Formation energy and mean nearest-neighbour distance for a set of crystals of space group P-6m2

For 15 crystals of space group P-6m2, I calculated the formation energy and mean nearest-neighbour distance with rVV10 in the unnamed plane-wave code. The results are in the table below. The mean atomic mass is simply derived from the formula and is not a calculated result.

\begin{tabular}{lrrr}
\hline
crystal & formation energy (eV/atom) & mean atomic mass (u) & mean nearest-neighbour distance (Å) \\
\hline
Ti3MoSe8 & -0.85 & 72.61 & 2.592 \\
YPbI2N & -0.84 & 112.78 & 2.831 \\
AlB3N4 & -0.67 & 14.43 & 1.567 \\
AlBPN & -0.54 & 20.69 & 1.834 \\
CdPbS2 & -0.41 & 95.93 & 2.622 \\
CdSnS2 & -0.41 & 73.81 & 2.588 \\
PtMoS4 & -0.39 & 69.88 & 2.460 \\
ZnPbSe2 & -0.37 & 107.63 & 2.622 \\
TaFeTe2Se2 & -0.36 & 108.32 & 2.637 \\
KGaSeS & -0.33 & 54.96 & 2.760 \\
WMoTe2Se2 & -0.29 & 115.49 & 2.671 \\
Ga2BrN & -0.28 & 58.34 & 2.317 \\
CdHgS2 & -0.24 & 94.28 & 2.509 \\
W3MoTe8 & -0.02 & 139.02 & 2.767 \\
InB5N6 & 0.44 & 21.08 & 1.645 \\
\hline
\end{tabular}

The mean nearest-neighbour distance ranges from 1.567 Å for AlB3N4 to 2.831 Å for YPbI2N. Crystals with a higher mean atomic mass tend, on the whole, to have a larger mean nearest-neighbour distance as well. An exception can be seen in CdHgS2, whose mean atomic mass (94.28 u) is higher than that of KGaSeS (54.96 u), while its mean nearest-neighbour distance (2.509 Å) is smaller than that of KGaSeS (2.760 Å).